This exercise uses calculated data for 10 crystals of space group I4/mmm. The table gives Fermi velocity, basal-plane Drude plasma energy and density of states near the Fermi level, obtained with r2SCAN in the unnamed plane-wave code.

| crystal | mean Fermi velocity (×10⁵ m/s) | basal-plane Drude plasma energy (eV) | DOS within 0.2 eV of the Fermi level (states/eV per atom) |
|---|---|---|---|
| InAu2 | 12.335 | 8.5 | 0.3 |
| In | 16.761 | 10.6 | 0.4 |
| AlCuPd2 | 10.333 | 6.1 | 0.2 |
| Hf2Mo | 3.605 | 5.6 | 1.3 |
| Nb2Mo | 5.430 | 7.9 | 0.9 |
| AgAu2 | 12.718 | 8.1 | 0.3 |
| V2Mo | 4.011 | 7.2 | 1.2 |
| Au2Pd | 9.809 | 6.3 | 0.3 |
| Ti2Mo | 2.753 | 5.5 | 1.5 |
| AlCuPt2 | 10.076 | 6.0 | 0.2 |

The Fermi velocity and the basal-plane Drude plasma energy go roughly hand in hand here. A higher Fermi velocity generally comes with a higher basal-plane Drude plasma energy. An example against the trend is AlCuPd2 compared with Nb2Mo. With 10.333 ×10⁵ m/s against 5.430 ×10⁵ m/s, AlCuPd2 has the higher Fermi velocity. Its basal-plane Drude plasma energy, however, is lower: 6.1 eV against 7.9 eV. Likewise, AlCuPt2 does not follow the tendency when set beside V2Mo. Its Fermi velocity of 10.076 ×10⁵ m/s is higher than the 4.011 ×10⁵ m/s of V2Mo. Its basal-plane Drude plasma energy of 6.0 eV is nevertheless lower than the 7.2 eV of V2Mo. Of all the crystals, In has the highest basal-plane Drude plasma energy, with 10.6 eV. At the other end stands Ti2Mo, with 5.5 eV.